**Calculated shear modulus and bulk modulus for crystals that contain oxygen**

The shear modulus and bulk modulus of 11 crystals that contain oxygen were calculated with MACE-MPA-0, using MACE 0.3.16, and are given in the table.

```
crystal       structure  shear modulus (GPa)  bulk modulus (GPa)
Na4PbO3              Cc                12.51                  26
KNa2AuO          P4/mmm                18.13                  32
In4TeSeO4          C2/m                25.76                  72
NaSn2BiO6          C2/m                27.57                  48
GdLuO3            P-3m1                40.42                 155
MgSi2O4            Imma                41.03                  98
MgSc2Al2CdO8         Pm                54.60                 157
Sr2NbRuO6        P4/mbm                56.39                 143
BaSn2PbO6          Amm2                67.25                 116
Mg3ZnCoO5          Imm2                78.93                 151
HfTiNbVO8          Pmmm                87.76                 192
```

On the whole, shear modulus follows bulk modulus: the higher the bulk modulus, the higher the shear modulus, with exceptions. GdLuO3 and BaSn2PbO6 go against this: GdLuO3 has the higher bulk modulus (155 GPa against 116 GPa) but the lower shear modulus (40.42 GPa against 67.25 GPa).